## Elastic constant C11 and bulk modulus of crystals that contain niobium

For 11 crystals that contain niobium, elastic constant C11 and bulk modulus were computed at the PET-OMat-S level with UPET, as listed below.

```
crystal    structure  C11 (GPa)  bulk modulus (GPa)
Ta3Nb2VN6        P-6        468              285.65
TiNb3C2N2        R3m        471              274.70
Ti2NbCN2        I4mm        499              260.61
Nb2W3Mo3        R-3m        377              249.00
TaNbW2          P4mm        346              227.85
HfNbSiC          R3m        247              166.70
Nb6ZnNi         Pm-3        296              159.73
NbAlNiCu        P4mm        216              158.85
NbAlC2        P6_3mc        270              152.11
TaNbAl10        P312        191              106.53
NaNbO3           R3c        187               99.83
```

As a rule, the entries with higher elastic constants C11 also show higher bulk moduli. Compare Ti2NbCN2 with Ta3Nb2VN6: elastic constant C11 499 GPa and 468 GPa, bulk modulus 260.61 GPa and 285.65 GPa. Here the higher elastic constant C11 comes with the lower bulk modulus. Of all entries, Ta3Nb2VN6 reaches the highest bulk modulus (285.65 GPa), while NaNbO3 has the lowest (99.83 GPa). 3 entries contain nitrogen. Their bulk modulus averages 273.65 GPa, compared with 165.07 GPa for the others.